The table below collects the calculated net spin moment per atom and mean nearest-neighbour distance of 11 crystals that contain cobalt, obtained with PBE+D3(BJ) in VASP. Only the mean atomic mass was not calculated, since it follows directly from the formula.

```
crystal	net moment per atom (μB)	mean atomic mass (u)	mean nearest-neighbour distance (Å)
FeCoO4 (P2/m)	0.50	30	1.88
CoNiO4 (R-3m)	0.16	30	1.88
CrCo3O8 (R-3m)	0.26	30	1.88
CoSO (P3m1)	0.07	36	2.03
CoCuS2 (P-6m2)	0.43	47	2.15
CoS (P4/nmm)	0.19	45	2.17
Co3Ni2Si3Ge2 (Cmmm)	0.17	52	2.35
ZnCoAsCl (Cm)	0.00	59	2.35
CoRuBr6 (P-31m)	0.12	80	2.42
Sr2CoBr2O2 (I4/mmm)	0.34	61	2.45
CoI2 (P4/mmm)	0.74	104	2.58
```

Broadly, the mean nearest-neighbour distance and the mean atomic mass move in the same direction: the larger the one, the higher the other, with some exceptions. An exception appears with CoS and CoCuS2. Although CoS has the larger mean nearest-neighbour distance (2.17 Å against 2.15 Å), its mean atomic mass of 45 u is lower than the 47 u of CoCuS2.